### Calculated minimum direct gap and mean nearest-neighbour distance of crystals of space group Cm

VASP was used with r2SCAN to calculate the minimum direct gap and mean nearest-neighbour distance of the 9 crystals of space group Cm tabulated below.

```
crystal        minimum direct gap (eV)  mean nearest-neighbour distance (Å)
In5As4P                          0.252                                 2.61
GeSnTe2                          0.593                                 2.88
Al5GaP4N2                        0.663                                 2.09
HfGeSn2P4                        0.903                                 2.41
ZnCd5SeS5                        1.524                                 2.49
Al3GaIn2As3P3                    1.799                                 2.42
Al3InAsP3                        2.084                                 2.39
Ga4P3F3                          2.488                                 2.08
Al5InN6                          3.187                                 1.90
```

Of the crystals listed, Al5InN6 has the smallest mean nearest-neighbour distance (1.90 Å) and GeSnTe2 the largest (2.88 Å). There is a broad tendency for a larger minimum direct gap to go with a smaller mean nearest-neighbour distance. One counter-example is Al3GaIn2As3P3, whose minimum direct gap of 1.799 eV is larger than the 0.663 eV of Al5GaP4N2. Even so, its mean nearest-neighbour distance is larger, at 2.42 Å compared with 2.09 Å.